Point defects in crystals that contain oxygen: distance to the site's neighbours, maximum gap near the Fermi level, substitution energy and change in volume per atom

For 7 point defects in crystals that contain oxygen I calculated the distance to the site's neighbours, maximum gap near the Fermi level, substitution energy and change in volume per atom with WC, using SIESTA, and collected the results in the table below.

```
crystal,crystal structure,defect,mean distance to neighbours (Å),max. gap near the Fermi level (eV),substitution energy (eV),change in volume (%)
MgZnO2,R-3m,"Cl-doped, +2.4% biaxial strain in the (0001) plane, cell of 28 atoms",2.4160,2.4,4.784,3.8
SrTiO3,I4/mcm,"Ni-doped, cell of 40 atoms",1.8976,0.6,8.273,-1.4
WMoO6,P4mm,"Nb-doped, cell of 32 atoms",1.9317,0.4,-0.899,1.0
LaYNb2O8,C2,"Mo-doped, cell of 24 atoms",1.8853,2.4,3.201,-0.3
SnO2,P4_2/mnm,"In-doped, +3% biaxial strain in the (001) plane, cell of 24 atoms",2.1619,0.4,1.895,0.6
LuYTa2O8,P2,"Ti-doped, cell of 24 atoms",2.0287,3.6,2.103,-1.1
YAuO2,P6_3/mmc,"La-doped, cell of 32 atoms",2.3897,2.6,0.708,2.2
```

There is a general tendency for the distance to the site's neighbours to be larger when the change in volume per atom is larger, but it is a tendency, not a strict rule. Nb-doped WMoO6 and In-doped SnO2 go against the trend. The change in volume per atom is larger for Nb-doped WMoO6 (1.0 % versus 0.6 %), but the distance to the site's neighbours of Nb-doped WMoO6 (1.9317 Å) is smaller than that of In-doped SnO2 (2.1619 Å). Of all the entries, Mo-doped LaYNb2O8 has the smallest distance to the site's neighbours (1.8853 Å), while Cl-doped MgZnO2 has the largest (2.4160 Å).